This data set lists the density, band gap, effective electron mass and effective hole mass of 8 crystals that contain antimony. All values were calculated with AM05 in SIESTA 5.4.2.

| crystal | structure | density (g/cm³) | band gap (eV) | electron mass (mₑ) | hole mass (mₑ) |
|---|---|---|---|---|---|
| KSbS2 | C2/c | 3.04 | 1.5 | 0.511 | 1.08 |
| AlSb | wurtzite | 4.16 | 1.1 | 0.153 | 0.21 |
| Al5GaSb2As4 | P1 | 4.12 | 1.0 | 0.099 | 0.19 |
| Al3Sb2As | I-4m2 | 4.04 | 1.0 | 0.125 | 0.18 |
| GaBSbP | P3m1 | 5.01 | 0.7 | 0.383 | 0.23 |
| Al3Ga3Sb2As4 | Cm | 4.60 | 0.7 | 0.063 | 0.13 |
| AlGa2SbAs2 | P1 | 4.83 | 0.5 | 0.043 | 0.09 |
| AlGa3SbAs3 | Cm | 4.89 | 0.4 | 0.036 | 0.08 |

At 1.08 mₑ, the effective hole mass of KSbS2 is the largest in the table, whereas that of AlGa3SbAs3, at 0.08 mₑ, is the smallest. There is a broad tendency for a larger effective electron mass to go with a larger effective hole mass. One counter-example is Al3Sb2As, whose effective electron mass of 0.125 mₑ is larger than the 0.099 mₑ of Al5GaSb2As4. Even so, its effective hole mass is smaller, at 0.18 mₑ compared with 0.19 mₑ. Taking only the 5 crystals that contain arsenic, the mean effective hole mass comes to 0.13 mₑ. The other crystals give a mean of 0.51 mₑ. Whether each of these crystals can be made is not shown by the calculations, and some of them exist only on paper.